The band gaps of crystals of space group R-3

For 10 crystals of space group R-3 I calculated the band gaps with PBEsol, running the calculations in FLEUR. The results are in the table that follows. All structures come from an earlier relaxation with r2SCAN. I did not calculate the mean atomic mass. It comes directly from the chemical formula.

```
crystal     mean atomic mass (u)  band gap (eV)
CaTiO3                        27          3.704
Al6WO12                       28          3.122
TiNiO3                        31          0.825
ZrZnF6                        34          6.041
MgSnO3                        38          2.814
CaSnO3                        41          3.113
TaAl10Cu                      43          0.000
Zr3Hf3AlGe                   114          0.000
Zr3Hf3AlSn                   119          0.000
Zr3Hf3AlPb                   130          0.000
```

- On the whole, the band gap is smaller where the mean atomic mass is higher, though not in every case.
- Compare ZrZnF6 with Al6WO12. Although ZrZnF6 has the higher mean atomic mass, 34 u against 28 u, its band gap of 6.041 eV is larger than that of Al6WO12, 3.122 eV.
- The mean band gap is 0.000 eV for the 3 crystals that contain hafnium and 2.803 eV for all other crystals here.

Band gaps calculated with PBEsol are usually smaller than measured ones. Not all of these crystals are known to be makeable, and calculations of this kind cannot settle that. Some exist only on paper.